For this exercise we take 17 crystals of space group Pmmm and tabulate their bulk modulus, volume per atom and Debye temperature, values that were calculated with PET-OMat-S using UPET 0.3.1.

```json
[
  {"crystal": "Cr3FeC4", "bulk modulus (GPa)": 283, "volume per atom (Å³)": 8.4, "elastic Debye temperature (K)": 830.70},
  {"crystal": "NbCr3C4", "bulk modulus (GPa)": 227, "volume per atom (Å³)": 9.4, "elastic Debye temperature (K)": 709.42},
  {"crystal": "TiTa2NbO8", "bulk modulus (GPa)": 218, "volume per atom (Å³)": 11.9, "elastic Debye temperature (K)": 547.93},
  {"crystal": "HfNb3O8", "bulk modulus (GPa)": 216, "volume per atom (Å³)": 12.5, "elastic Debye temperature (K)": 547.08},
  {"crystal": "MnCo3", "bulk modulus (GPa)": 103, "volume per atom (Å³)": 10.8, "elastic Debye temperature (K)": 534.04},
  {"crystal": "TaVO4", "bulk modulus (GPa)": 196, "volume per atom (Å³)": 11.6, "elastic Debye temperature (K)": 492.99},
  {"crystal": "Mn3Fe3Ge2", "bulk modulus (GPa)": 196, "volume per atom (Å³)": 11.6, "elastic Debye temperature (K)": 470.74},
  {"crystal": "NbCoNiIr", "bulk modulus (GPa)": 234, "volume per atom (Å³)": 13.3, "elastic Debye temperature (K)": 442.55},
  {"crystal": "Co2NiPd", "bulk modulus (GPa)": 177, "volume per atom (Å³)": 12.1, "elastic Debye temperature (K)": 419.04},
  {"crystal": "MnFeNi2", "bulk modulus (GPa)": 129, "volume per atom (Å³)": 11.7, "elastic Debye temperature (K)": 397.24},
  {"crystal": "FeCoPdRh", "bulk modulus (GPa)": 148, "volume per atom (Å³)": 13.3, "elastic Debye temperature (K)": 395.08},
  {"crystal": "MnFeCoPd", "bulk modulus (GPa)": 160, "volume per atom (Å³)": 13.4, "elastic Debye temperature (K)": 368.49},
  {"crystal": "FeCoNi2Pt4", "bulk modulus (GPa)": 167, "volume per atom (Å³)": 13.2, "elastic Debye temperature (K)": 363.09},
  {"crystal": "AlNiCuIr", "bulk modulus (GPa)": 194, "volume per atom (Å³)": 12.6, "elastic Debye temperature (K)": 357.69},
  {"crystal": "CoNiW2", "bulk modulus (GPa)": 253, "volume per atom (Å³)": 13.3, "elastic Debye temperature (K)": 356.56},
  {"crystal": "LiLaPbP2", "bulk modulus (GPa)": 57, "volume per atom (Å³)": 22.2, "elastic Debye temperature (K)": 204.28},
  {"crystal": "Ta3Nb3W2", "bulk modulus (GPa)": 202, "volume per atom (Å³)": 17.6, "elastic Debye temperature (K)": 197.22}
]
```

Of all the crystals in the table, Cr3FeC4 has the highest Debye temperature, 830.70 K, and Ta3Nb3W2 the lowest, 197.22 K. As a rule, though not without exceptions, a higher Debye temperature goes together with a smaller volume per atom in this table. One exception is HfNb3O8 compared with Mn3Fe3Ge2. Its Debye temperature of 547.08 K exceeds the 470.74 K of Mn3Fe3Ge2, while its volume per atom of 12.5 Å³ is larger than the 11.6 Å³ of Mn3Fe3Ge2.